Calculated ionisation energy, band gap and electron affinity of films with (11-20) faces

The table lists the ionisation energy, band gap and electron affinity of 7 films with (11-20) faces. All values were calculated with LDA in GPAW. All structures were first relaxed with HSE06.

| crystal | crystal structure | film | ionisation energy (eV) | band gap (eV) | electron affinity (eV) |
|---|---|---|---|---|---|
| ZnAlPS(11-20) | R3m | 17.2 Å | 5.9 | 1.85 | 4.098 |
| AlBPN(11-20) | P3m1 | 7.9 Å | 5.4 | 1.75 | 3.623 |
| ZnAlSbTe(11-20) | R3m | 6.5 Å | 5.3 | 0.66 | 4.591 |
| MgS(11-20) | wurtzite | 14.1 Å | 6.7 | 3.18 | 3.539 |
| RbGaSbH(11-20) | P3m1 | 10.9 Å | 4.2 | 1.38 | 2.778 |
| SrGeTeO6(11-20) | P312 | 5.1 Å | 6.2 | 2.13 | 4.070 |
| Zn2BeTeSe2(11-20) | P3m1 | 9.9 Å | 5.8 | 1.74 | 4.031 |

The band gap and the ionisation energy tend to rise together. AlBPN(11-20) and Zn2BeTeSe2(11-20) go against this tendency. The band gap of AlBPN(11-20) is larger (1.75 eV against 1.74 eV), yet its ionisation energy is lower (5.4 eV against 5.8 eV). The band gap is largest for MgS(11-20) and smallest for ZnAlSbTe(11-20). For the 3 crystals that contain zinc, the mean band gap is 1.42 eV, against 2.11 eV for the rest.